**Crystals that contain ruthenium and their calculated volume per atom and density**

The following table summarises the volume per atom and density of 14 crystals that contain ruthenium, each calculated with PBE as implemented in the unnamed code.

| crystal | structure | volume per atom (Å³) | density (g/cm³) |
|---|---|---|---|
| RuB2N3 | P3m1 | 7.55 | 6.04 |
| Co2Ru | cubic Laves | 12.08 | 10.03 |
| Cr5Ru | F-43m | 12.23 | 8.17 |
| RuSnC2 | P6_3/mmc | 12.58 | 8.04 |
| Cu2Ru | P6/mmm | 12.80 | 9.87 |
| MgRuO | P4/mmm | 12.84 | 6.09 |
| Ru4Si3 | P6/mmm | 13.39 | 8.65 |
| Cu6Ru | Fm-3m | 13.63 | 8.39 |
| IrRu2 | P6/mmm | 15.37 | 14.20 |
| RbRu2Re3 | P4/mmm | 19.94 | 11.74 |
| Na2Ru | Cmmm | 21.86 | 3.72 |
| Ga3IrRu | P6/mmm | 22.02 | 7.58 |
| Tl2Ru | I4/mmm | 22.07 | 12.79 |
| Gd3Ru | P6/mmm | 24.88 | 9.56 |

For these crystals, the volume per atom and the density appear to vary independently of each other. The density of a crystal is its mean atomic mass divided by its volume per atom. With the mass in u and the volume in Å³, multiplying by 1.6605 gives the density in g/cm³.

Although the volume per atom of Ga3IrRu (22.02 Å³) is close to that of Tl2Ru (22.07 Å³), the two differ clearly in density, with 7.58 g/cm³ and 12.79 g/cm³. The volume per atom is largest for Gd3Ru (24.88 Å³) and smallest for RuB2N3 (7.55 Å³).